**Crystals that contain gold: effective electron mass and mean nearest-neighbour distance**

This table covers 15 crystals that contain gold. Its columns give the effective electron mass and mean nearest-neighbour distance. The numbers come from r2SCAN calculations run in VASP 6.6.1.

```
crystal                electron mass (mₑ)  mean nearest-neighbour distance (Å)
ScAuO2 (R-3m)                       0.627                                2.066
Cs2AgAuO2 (Amm2)                    0.938                                2.353
TaAuN2 (R-3m)                       0.321                                2.074
Ca2Ag3AuSi2S8 (P2)                  0.574                                2.310
KAuCl4 (P2_1/c)                     0.908                                2.448
Ca2AuP (Heusler)                    0.166                                3.089
TiGaAu (half-Heusler)               0.807                                2.620
NaAuC2N2 (R-3)                      0.267                                1.524
Au3PS3 (R3c)                        0.437                                2.230
Au3N (ReO3 type)                    0.326                                2.142
LaYAu2O4 (P-3m1)                    0.488                                2.100
Au2HgSnSe3S (Cm)                    0.332                                2.449
KAuH2S2 (Pm)                        0.257                                1.779
Na3AuO (Pm-3m)                      0.272                                2.456
Y3Au3Sb4 (I-43d)                    0.270                                2.858
```

The effective electron mass does not rise or fall in any clear way with the mean nearest-neighbour distance. For these crystals, the two seem unrelated. Let us start with the effective electron mass. Cs2AgAuO2 has the largest effective electron mass in the table, at 0.938 mₑ. Ca2AuP has the smallest, at 0.166 mₑ. A similar mean nearest-neighbour distance does not mean a similar effective electron mass. KAuCl4 has 2.448 Å and Na3AuO has 2.456 Å. Yet their effective electron mass values are 0.908 mₑ and 0.272 mₑ.